For 12 crystals that contain titanium, the band gaps were calculated with PBE0 using VASP, and the results are given below. Relaxed structures from r2SCAN served as input for the calculations reported here. Unlike the other columns, the mean atomic mass is determined by the composition alone and does not come from the calculations.

| crystal | mean atomic mass (u) | band gap (eV) |
|---|---|---|
| TiSi2SnO8 (Pmmm) | 29.2 | 3.721 |
| Sr3HfTiO7 (I4mm) | 50.1 | 4.095 |
| TiSiO4 (F-43m) | 23.3 | 6.533 |
| Zr2HfTiO8 (I-4) | 44.7 | 5.764 |
| Ba2TiSnO6 (Amm2) | 53.7 | 4.494 |
| Sr2ZrTiO6 (Pmm2) | 41.0 | 4.806 |
| BaTiO3 (cubic perovskite) | 46.6 | 3.883 |
| BaSrZrTiO6 (Pmm2) | 46.0 | 4.637 |
| TiGeO3 (Amm2) | 33.7 | 3.706 |
| Ba2TiSnO6 (Fm-3m) | 53.7 | 5.308 |
| Ti4PdPt3Si2Sn2 (Cmm2) | 98.1 | 1.872 |
| TiSnO3 (Amm2) | 42.9 | 2.979 |

- Among the listed crystals, the band gap of TiSiO4 is largest and that of Ti4PdPt3Si2Sn2 is smallest, with 6.533 eV and 1.872 eV respectively.
- From these values, no systematic dependence of the band gap on the mean atomic mass can be identified.
- The 5 crystals that contain tin have a mean band gap of 3.675 eV, the remaining ones a mean of 4.775 eV.

Calculations like these leave open whether all of the crystals can be made, and some of them exist only on paper.